In the following table, 13 crystals of two elements are compared by their volumes per atom. These values come from calculations with mBEEF in VASP 6.6.1. Unlike the other columns, the mean atomic mass was not calculated in the runs but simply worked out from the formula.

\begin{tabular}{lrr}
\hline
crystal & mean atomic mass (u) & volume per atom (Å³) \\
\hline
SiO2 (P3\_221) & 20.0 & 13.002 \\
MgO (rock salt) & 20.2 & 9.231 \\
GeO2 (P3\_121) & 34.9 & 14.090 \\
Ga2O3 (R-3c) & 37.5 & 9.774 \\
Al5Mo (P6\_322) & 38.5 & 15.009 \\
Al2Cu (P2\_1/m) & 39.2 & 14.135 \\
RuO2 (rutile) & 44.4 & 10.367 \\
Al3W (I4/mmm) & 66.2 & 14.721 \\
CdS (P6\_3mc) & 72.2 & 25.827 \\
CdTe (zinc blende) & 120.0 & 35.411 \\
Hf2C (R-3m) & 123.0 & 15.934 \\
Ta2Pt (I4/mcm) & 185.7 & 16.959 \\
TaPt (P4/nmm) & 188.0 & 16.133 \\
\hline
\end{tabular}

When the crystals are compared, those with a higher mean atomic mass usually also show a larger volume per atom, though there may be exceptions. TaPt and CdTe go against this tendency. TaPt has the higher mean atomic mass of the two (188.0 u against 120.0 u), but its volume per atom (16.133 Å³) is smaller than that of CdTe (35.411 Å³). A further exception is Ga2O3. Its mean atomic mass is higher than that of SiO2 (37.5 u compared with 20.0 u), yet its volume per atom (9.774 Å³) is smaller than that of SiO2 (13.002 Å³). Among these crystals, the volume per atom is largest for CdTe (35.411 Å³) and smallest for MgO (9.231 Å³). A mean volume per atom of 11.293 Å³ is found for the 5 crystals that contain oxygen, while the other crystals have a mean of 19.266 Å³.